## Mean nearest-neighbour distance and transverse speed of sound across crystals of space group Pmm2

The mean nearest-neighbour distance and transverse speed of sound in this table came from PET-OMat-S calculations run in UPET 0.3.1, one for each of the 8 crystals of space group Pmm2.

```
crystal,mean nearest-neighbour distance (Å),transverse speed of sound (km/s)
TaVN2,2.15,4.52
MnFe2Co7Pt2,2.50,2.45
NiCu4Ag3,2.63,1.82
In3Cu2Au2Sn,2.74,1.46
BaSrAl2Pt2,2.82,1.27
MnCo2Ni,2.46,3.13
NiCu2Ag3Sn2,2.73,1.63
NiPtW2,2.71,2.36
```

Of all the crystals, TaVN2 had the highest transverse speed of sound, 4.52 km/s, and BaSrAl2Pt2 had the lowest transverse speed of sound, 1.27 km/s. As a tendency rather than a strict rule, the crystals with the larger mean nearest-neighbour distances had the lower transverse speeds of sound. Take NiPtW2 and NiCu4Ag3. NiPtW2 had a larger mean nearest-neighbour distance (2.71 Å vs. 2.63 Å) but a higher transverse speed of sound (2.36 km/s vs. 1.82 km/s), which went against the trend.

The calculations said nothing about whether all of these crystals can be made. A few of them exist only on paper.